### Calculated volume per atom, band gap and density for crystals of space group C2/m

Below are 11 crystals of space group C2/m. Their volume per atom, band gap and density come from r2SCAN+D3(BJ) calculations carried out in VASP.

```
crystal     volume per atom (Å³)  band gap (eV)  density (g/cm³)
Sb2Te2Se3                   32.7          0.688             5.34
Sb2Se5                      32.6          1.345             4.65
Sb2Te2Se                    31.0          0.265             6.19
Zr2Sn3Se10                  26.2          0.585             5.61
InSbSe3                     26.1          0.000             6.03
HfSnSeS3                    23.7          0.193             5.53
GeAs                        23.3          0.584             5.25
Zr3HfS8                     22.6          1.185             4.35
Pt2TeSeS2                   21.8          0.000             8.40
ZnHgSe2                     21.7          0.000             8.12
ReMoS4                      17.7          0.000             6.41
```

The band gap and the density tend to move in opposite directions: a larger band gap usually means a lower density. The tendency does not hold for Sb2Te2Se3 and GeAs. Although Sb2Te2Se3 has the larger band gap, 0.688 eV compared with 0.584 eV, its density of 5.34 g/cm³ is higher than the 5.25 g/cm³ of GeAs.